For 9 crystals that contain boron, the following table gives the minimum direct gaps as calculated with r2SCAN in GPAW. The crystal structures had been relaxed beforehand with rev-vdW-DF2. We did not calculate the mean atomic mass. It is simply worked out from the chemical formula.

```
crystal           mean atomic mass (u)  minimum direct gap (eV)
BN (P-6m2)                          12                    5.064
BN (P6_3/mmc)                       12                    4.127
AlB2N3 (Fmm2)                       15                    2.833
AlB3PN3 (Imm2)                      17                    2.547
BSbN2 (P-3m1)                       40                    2.288
Al2B2AsN3 (Pmm2)                    24                    1.707
B6AsN5 (P-62m)                      17                    1.173
BAs (P-6m2)                         43                    0.876
B2PN (P-6m2)                        17                    0.659
```

On the whole, crystals with a higher mean atomic mass have a smaller minimum direct gap, though not every pair follows this. Not all crystals follow this pattern. The mean atomic mass is higher for BSbN2 (40 u) than for B2PN (17 u), whereas the minimum direct gap of BSbN2 (2.288 eV) is larger than that of B2PN (0.659 eV). Looking down the minimum direct gap column, the largest value belongs to BN (P-6m2) (5.064 eV) and the smallest to B2PN (0.659 eV).